In this exercise we look at 8 point defects in crystals that contain tin. Their maximum atomic spin moment and gap between filled and empty levels were calculated with LDA, using SIESTA, and are listed in the table. Structures were not relaxed with the method used here but earlier, with r2SCAN.

\begin{tabular}{lrrrr}
\hline
crystal & crystal structure & defect & max. spin moment of an atom (μB) & gap between filled and empty levels (eV) \\
\hline
SnO2 & P4\_2/mnm & N-doped, cell of 48 atoms & 0.750 & 0.71 \\
SiGe2Sn3N8 & Pm & 6.25\% C & 0.721 & 0.40 \\
Zn2Sn3O8 & P6\_3mc & N-doped, cell of 26 atoms & 0.691 & 0.16 \\
SnPS3 & Pc & S-on-P antisite (site 2 of 2), cell of 40 atoms & 0.439 & 0.14 \\
K5SnAs3 & P2\_1/c & As vacancy (6-fold site), cell of 35 atoms & 0.150 & 0.03 \\
Ba4Zr3SnO12 & P4/mmm & Zr vacancy (site 1 of 2), cell of 39 atoms & 0.539 & 0.00 \\
CdSnAs2 & P-4m2 & Cd vacancy, cell of 31 atoms & 0.000 & 0.00 \\
Sn2SeS3 & Imm2 & P-doped, cell of 24 atoms & 0.552 & 0.00 \\
\hline
\end{tabular}

On the whole, the maximum atomic spin moment is larger where the gap between filled and empty levels is larger. Compare the S-on-P antisite in SnPS3 with P-doped Sn2SeS3. The gap between filled and empty levels of the S-on-P antisite in SnPS3 is larger (0.14 eV against 0.00 eV), while its maximum atomic spin moment is smaller (0.439 μB against 0.552 μB). Compare the As vacancy in K5SnAs3 and the Zr vacancy in Ba4Zr3SnO12 as well. The gap between filled and empty levels of the As vacancy in K5SnAs3 (0.03 eV) is larger than that of the Zr vacancy in Ba4Zr3SnO12 (0.00 eV), while the maximum atomic spin moment of the As vacancy in K5SnAs3 is smaller, with 0.150 μB against 0.539 μB.